## Calculated shear modulus and bulk modulus for crystals that contain nickel

Below you will find 10 crystals that contain nickel with their shear modulus and bulk modulus, all of them computed with PET-OMat-S in UPET 0.3.1.

| crystal | shear modulus (GPa) | bulk modulus (GPa) |
|---|---|---|
| CdNiTeSe (R3m) | 7.99 | 51 |
| MgNiSe2 (Cm) | 12.66 | 48 |
| Ni2CuSn (Pm-3m) | 24.50 | 142 |
| Ni4CuAgSnSb (I-4m2) | 33.28 | 136 |
| Al3NiCuRu (Amm2) | 42.56 | 157 |
| Ni2RuSi6 (Immm) | 45.22 | 159 |
| Hf2Ni3S2 (R-3m) | 51.28 | 136 |
| Al6Co2Ni3Cu (Pmm2) | 74.50 | 155 |
| Co4Ni3PtB4 (Amm2) | 89.23 | 249 |
| Co3Ni2Ru3 (Pmm2) | 121.00 | 206 |

Looking down the columns, the crystals with the higher bulk modulus usually also have the higher shear modulus. Compare Al3NiCuRu and Hf2Ni3S2: the bulk modulus is higher for Al3NiCuRu (157 GPa, against 136 GPa), but the shear modulus is lower (42.56 GPa, against 51.28 GPa).

Of all the crystals here, Co3Ni2Ru3 has the highest shear modulus (121.00 GPa), while CdNiTeSe has the lowest (7.99 GPa). For the 3 crystals that contain cobalt, the average shear modulus is 94.91 GPa. For all the others it is 31.07 GPa.

Some of these crystals exist only on paper, and calculations like these don't show which of them can actually be made.